For each of 7 crystals that contain molybdenum, the table gives the mean nearest-neighbour distance, Young's modulus, Poisson's ratio and bulk modulus as calculated with PBE+D3(BJ) in VASP 6.6.1.

| crystal | structure | mean nearest-neighbour distance (Å) | Young's modulus (GPa) | Poisson's ratio | bulk modulus (GPa) |
|---|---|---|---|---|---|
| Mo2SeS3 | P3m1 | 2.4213 | 108 | 0.21 | 61 |
| WMoSe2S2 | P-6m2 | 2.4694 | 110 | 0.20 | 61 |
| MoSeS | P6_3mc | 2.4438 | 107 | 0.20 | 60 |
| WMoSe3S | P3m1 | 2.4897 | 107 | 0.20 | 59 |
| Mo2Se3S | P-3m1 | 2.4864 | 102 | 0.20 | 57 |
| Mo4TeSe7 | Pm | 2.5432 | 97 | 0.20 | 54 |
| MoTeSe | P-6m2 | 2.6250 | 98 | 0.19 | 53 |

Where the mean nearest-neighbour distance is larger, the bulk modulus is generally lower. WMoSe2S2 is an exception: its mean nearest-neighbour distance is larger than that of MoSeS (2.4694 Å against 2.4438 Å), yet its bulk modulus is higher (61 GPa against 60 GPa). The values of mean nearest-neighbour distance span the interval between Mo2SeS3, with 2.4213 Å, and MoTeSe, with 2.6250 Å.